The formation energies shown here were calculated for 10 crystals that contain nitrogen with GPAW at the r2SCAN level. The mean atomic mass needs no calculation, since it follows from each formula.

| crystal | mean atomic mass (u) | formation energy (eV/atom) |
|---|---|---|
| YAl4N5 (I4/m) | 27 | -1.29 |
| AlB3As2N2 (Imm2) | 30 | -0.09 |
| Ti3CN2 (C2/c) | 31 | -1.66 |
| YSc4N5 (C2/m) | 34 | -2.11 |
| CsN3 (I4/mcm) | 44 | 1.05 |
| Nb6C5N (P-31m) | 53 | -0.73 |
| HfMoN2 (P3m1) | 76 | -0.93 |
| Hf5SN5O (Cm) | 84 | -2.01 |
| ZrHf5N6 (C2/m) | 89 | -1.90 |
| Ba6Na2PN (P-3m1) | 91 | -0.44 |

The formation energy ranges from -2.11 eV/atom for YSc4N5 to 1.05 eV/atom for CsN3. Compared crystal by crystal, formation energy and mean atomic mass follow no recognizable pattern.